Calculations with r2SCAN+SOC in the unnamed plane-wave code supplied the density, volume per atom and formation energy shown for the 10 crystals of three elements in this table. No calculation lies behind the mean atomic mass, which is determined by the composition given in the formula.

```
crystal  structure  density (g/cm³)  volume per atom (Å³)  formation energy (eV/atom)  mean atomic mass (u)
TaWN2          P-6             14.6                 11.16                      -0.758                  98.2
WMoN          Imma             13.4                 12.13                      -0.216                  97.9
AuPdSn2      P-3m1             10.6                 21.20                      -0.335                 135.2
W4Si7Ge       Imm2             10.2                 13.61                      -0.222                  83.7
TiTaCu2      P-6m2             10.0                 14.78                       0.230                  89.0
Ru4SiGe     P4/mmm              9.3                 15.06                       0.055                  84.2
HfTi2N3       P2/m              8.5                 10.27                      -1.902                  52.7
ZrGeN2       P-6m2              6.2                 12.78                      -0.355                  48.0
ZnHgS2      P6_3mc              6.1                 22.47                      -0.591                  82.5
Ti2SiN    P6_3/mmc              4.7                 12.23                      -1.317                  34.5
```

The highest density in the set belongs to TaWN2 (14.6 g/cm³), and the lowest belongs to Ti2SiN (4.7 g/cm³). Sorting the table by density shows the mean atomic mass changing in the same direction in most cases, if not in all.

Not every pair follows it, however. For TaWN2 the density is 14.6 g/cm³ and for AuPdSn2 it is 10.6 g/cm³, so TaWN2 has the higher density, but its mean atomic mass of 98.2 u is lower than the 135.2 u found for AuPdSn2. Since density is mean atomic mass over volume per atom, the larger volume per atom of AuPdSn2, 21.20 Å³ compared with 11.16 Å³ in TaWN2, outweighs its heavier atoms and makes it the less dense crystal.